## Calculated formation energy, maximum zone-centre phonon frequency without LO shift and elastic constant C13 for crystals that contain gallium

Collected here are 9 crystals that contain gallium together with their formation energy, maximum zone-centre phonon frequency without LO shift and elastic constant C13, as calculated in SevenNet 0.13.0 with SevenNet-l3i5+D3(BJ).

```
crystal    structure  formation energy (eV/atom)  max. phonon at Γ, no LO shift (cm⁻¹)  C13 (GPa)
GaInS2           R3m                     −0.6305                                312.24       11.2
GaNO4            I-4                     −0.6209                                875.45       47.1
ZnGaTlO4         R3m                     −1.3580                                580.11      117.7
Sc4GaN5         R-3m                     −1.7305                                710.92      109.8
GaIn5Se5S       P3m1                     −0.5047                                264.02       12.2
AlGaSbAs         R3m                     −0.2261                                311.93       39.8
GaInSeS        P-6m2                     −0.5849                                288.73       14.4
ScGaIn2O6         R3                     −2.1766                                614.80      114.6
Ga3InS4         P3m1                     −0.6710                                323.32        8.5
```

Crystals with a higher formation energy tend to have a lower maximum zone-centre phonon frequency without LO shift. GaNO4 and ZnGaTlO4 provide a counterexample. The formation energy of GaNO4 is higher (−0.6209 eV/atom against −1.3580 eV/atom), but the maximum zone-centre phonon frequency without LO shift of GaNO4 is higher (875.45 cm⁻¹ against 580.11 cm⁻¹).